### Computed maximum atomic spin moment, change in volume per atom, distance to the site's neighbours and density of states near the Fermi level for a set of point defects in crystals that contain nickel

I calculated the maximum atomic spin moment, change in volume per atom, distance to the site's neighbours and density of states near the Fermi level of 9 point defects in crystals that contain nickel with r2SCAN, using the unnamed code, and the values are collected below.

```
crystal    crystal structure                      defect  max. spin moment of an atom (μB)  change in volume (%)  mean distance to neighbours (Å)  DOS within 0.4 eV of the Fermi level (states/eV per atom)
FeNi3             Cu3Au type  Mn-doped, cell of 32 atoms                             3.581                 1.081                            2.526                                                      0.621
NiGe                    Pnma                      25% Fe                             1.628                 0.291                            2.565                                                      0.349
La3Ni2O6              I4/mmm   F-doped, cell of 33 atoms                             0.719                 0.357                            2.477                                                      0.153
MnFeNi6                Fm-3m  Zn-doped, cell of 32 atoms                             3.526                 0.757                            2.530                                                      0.531
SrNi4O8                 R-3m                    6.25% Co                             1.657                -0.734                            1.893                                                      0.443
FeNi                      C2                    16.7% Co                             3.009                -0.944                            2.504                                                      0.700
Ni                       fcc  Mn-doped, cell of 27 atoms                             3.433                 0.859                            2.472                                                      1.106
CaNi4O8                 R-3m  Ag-doped, cell of 26 atoms                             1.693                 4.015                            2.106                                                      0.277
Mn2Fe3Ni7               Fmmm                    7.14% Ag                             3.613                 2.741                            2.632                                                      0.629
```

The density of states near the Fermi level ranges from 0.153 states/eV per atom for F-doped La3Ni2O6 to 1.106 states/eV per atom for Mn-doped Ni. Crystals with a larger maximum atomic spin moment mostly have a higher density of states near the Fermi level as well. Compared with FeNi with 16.7% Co, Mn-doped FeNi3 has a larger maximum atomic spin moment (3.581 μB against 3.009 μB) and still a density of states near the Fermi level that is lower (0.621 states/eV per atom against 0.700 states/eV per atom). Mn2Fe3Ni7 with 7.14% Ag and Mn-doped Ni are a further exception: Mn2Fe3Ni7 with 7.14% Ag has the larger maximum atomic spin moment (3.613 μB against 3.433 μB), yet its density of states near the Fermi level is lower than that of Mn-doped Ni (0.629 states/eV per atom against 1.106 states/eV per atom). The mean density of states near the Fermi level is 0.291 states/eV per atom for the 3 crystals that contain oxygen and 0.656 states/eV per atom for the remaining ones.